**Results for crystals that contain manganese: density and mean nearest-neighbour distance**

Listed in the table are the density and mean nearest-neighbour distance of 14 crystals that contain manganese, computed with PBEsol using the Quantum ESPRESSO 7.5 code. The mean atomic mass, by contrast, is not a result of the calculations. It can be found from the formula.

| crystal | structure | density (g/cm³) | mean atomic mass (u) | mean nearest-neighbour distance (Å) |
|---|---|---|---|---|
| V2MnNiO7 | C2 | 4.2 | 29.77 | 1.774 |
| MnO2 | Fd-3m | 4.5 | 28.98 | 1.896 |
| LiMn2O4 | spinel | 4.6 | 25.83 | 1.917 |
| ZrMnF6 | Fm-3m | 3.1 | 32.52 | 2.020 |
| Mn6AlCuC2 | P4/mmm | 6.9 | 44.42 | 2.037 |
| SrMnO3 | cubic perovskite | 5.8 | 38.11 | 2.050 |
| MgMnO2 | R-3m | 4.6 | 27.81 | 2.142 |
| Mn2CrSi | Heusler | 7.4 | 47.49 | 2.396 |
| MnAl4 | Im-3m | 3.1 | 32.57 | 2.413 |
| Mn2FeNi9 | Cmmm | 8.9 | 57.83 | 2.460 |
| MnFeNi5Pd | Pmm2 | 9.3 | 63.83 | 2.477 |
| Mn4Zn5Ni | Cmmm | 8.1 | 60.53 | 2.504 |
| MnNi2Sb | P4_2/mmc | 8.8 | 73.52 | 2.552 |
| RbMnSb | P4/nmm | 4.9 | 87.39 | 2.999 |

The 5 crystals that contain nickel have a mean density of 7.9 g/cm³, while the rest average 5.0 g/cm³. As a rule, though not without exceptions, the crystals whose mean atomic mass is higher also have a higher density.

One exception is worth pointing out: ZrMnF6 has a higher mean atomic mass than LiMn2O4 (32.52 u against 25.83 u), but its density is lower, 3.1 g/cm³ compared with 4.6 g/cm³. ZrMnF6 has the heavier atoms, yet it is less dense than LiMn2O4. The reason lies in the volume: an atom in ZrMnF6 takes up 17.3 Å³, one in LiMn2O4 only 9.3 Å³. Since density is mean atomic mass over volume per atom, this difference in volume decides the comparison.